Substitution energy and distance to the site's neighbours across bismuth-doped crystals

The table below lists the substitution energy and distance to the site's neighbours of 12 bismuth-doped crystals, calculated with rVV10 in the unnamed plane-wave code.

| crystal | crystal structure | defect | substitution energy (eV) | mean distance to neighbours (Å) |
|---|---|---|---|---|
| GeSb2Te2Se2 | – | Bi-doped, sheet, cell of 28 atoms | 0.73 | 3.032 |
| Mo2Te3S | P3m1 | Bi-doped, cell of 24 atoms | 0.85 | 2.927 |
| GeSnI2Br2 | P2/m | Bi-doped, cell of 24 atoms | 1.26 | 3.193 |
| WMo2Te4Se2 | P-6m2 | Bi-doped, cell of 36 atoms | 1.27 | 2.915 |
| Hf2TeSeS2 | P3m1 | Bi-doped, cell of 24 atoms | 1.31 | 3.111 |
| NbSe2 | P6_3/mmc | Bi-doped, cell of 54 atoms | 1.66 | 3.156 |
| Mo2TeSeS2 | P3m1 | Bi-doped, cell of 36 atoms | 1.97 | 2.908 |
| WMoTe2Se2 | P3m1 | Bi-doped, cell of 48 atoms | 2.17 | 2.901 |
| SiS2 | P2_1/c | Bi-doped, cell of 36 atoms | 2.59 | 2.635 |
| NbWTeSe3 | P3m1 | Bi-doped, cell of 24 atoms | 2.81 | 2.847 |
| NbWS4 | P-6m2 | Bi-doped, cell of 24 atoms | 5.03 | 2.701 |
| MoS2 | R3m | Bi-doped, cell of 36 atoms | 5.35 | 2.716 |

Where the substitution energy is higher, the distance to the site's neighbours is usually smaller. The trend has exceptions. Bi-doped NbSe2 has a higher substitution energy than Bi-doped Mo2Te3S (1.66 eV against 0.85 eV), yet its distance to the site's neighbours, 3.156 Å, is larger than that of Bi-doped Mo2Te3S, 2.927 Å.

The 7 crystals that contain tellurium have a mean substitution energy of 1.59 eV, compared with 3.18 eV for the rest. Of all the crystals in the table, Bi-doped MoS2 has the highest substitution energy (5.35 eV) and Bi-doped GeSb2Te2Se2 has the lowest substitution energy (0.73 eV).